**Substitution energy and change in volume per atom of cadmium-doped crystals**

This table gives calculated values of the substitution energy and change in volume per atom for 19 cadmium-doped crystals. The calculations used r2SCAN+SOC as implemented in the unnamed code.

\begin{tabular}{lrrrr}
\hline
crystal & crystal structure & defect & substitution energy (eV) & change in volume (\%) \\
\hline
NaLuS2 & R-3m & Cd-doped, cell of 28 atoms & 3.03 & -0.311 \\
Ti3In & P6\_3/mmc & Cd-doped, cell of 24 atoms & 0.96 & -0.155 \\
InRh & CsCl type & Cd-doped, cell of 32 atoms & 0.21 & -0.148 \\
In2Pt & antifluorite & Cd-doped, cell of 24 atoms & 0.39 & -0.114 \\
Ti2InN & P6\_3/mmc & Cd-doped, cell of 32 atoms & 0.26 & 0.040 \\
CuAu & P4/mmm & Cd-doped, cell of 32 atoms & 0.12 & 0.446 \\
ScN & rock salt & Cd-doped, cell of 54 atoms & 6.61 & 0.640 \\
TaC & rock salt & Cd-doped, cell of 54 atoms & 4.99 & 0.763 \\
NbN & WC type & Cd-doped, cell of 36 atoms & 5.28 & 0.885 \\
Mg2TaPt3 & P4/mmm & Cd-doped, cell of 24 atoms & 0.91 & 0.977 \\
NbAlRu2 & Heusler & Cd-doped, cell of 32 atoms & 2.63 & 1.036 \\
Sc2AlSi2 & P4/mbm & Cd-doped, cell of 30 atoms & 0.42 & 1.112 \\
MnAl12 & Im-3 & Cd-doped, cell of 26 atoms & 0.77 & 1.425 \\
GaCuSiSe4 & I-4 & Cd-doped, cell of 35 atoms & 0.83 & 1.623 \\
CuPd & CsCl type & Cd-doped, cell of 32 atoms & -0.65 & 1.768 \\
AlCo & CsCl type & Cd-doped, cell of 32 atoms & 2.69 & 1.902 \\
LiNi2P2 & I4/mmm & Cd-doped, cell of 25 atoms & 1.83 & 1.948 \\
WN & WC type & Cd-doped, cell of 36 atoms & 0.37 & 1.948 \\
Ta2Si & I4/mcm & Cd-doped, cell of 24 atoms & 3.77 & 2.165 \\
\hline
\end{tabular}

The change in volume per atom does not follow the substitution energy in any clear way for these crystals. The change in volume per atom ranges from -0.311 % for Cd-doped NaLuS2 to 2.165 % for Cd-doped Ta2Si. Of the crystals listed, 4 contain indium. Their mean change in volume per atom is -0.094 %, while that of the others is 1.222 %.

Defect energies here are for neutral defects, with atoms exchanged with the pure elements.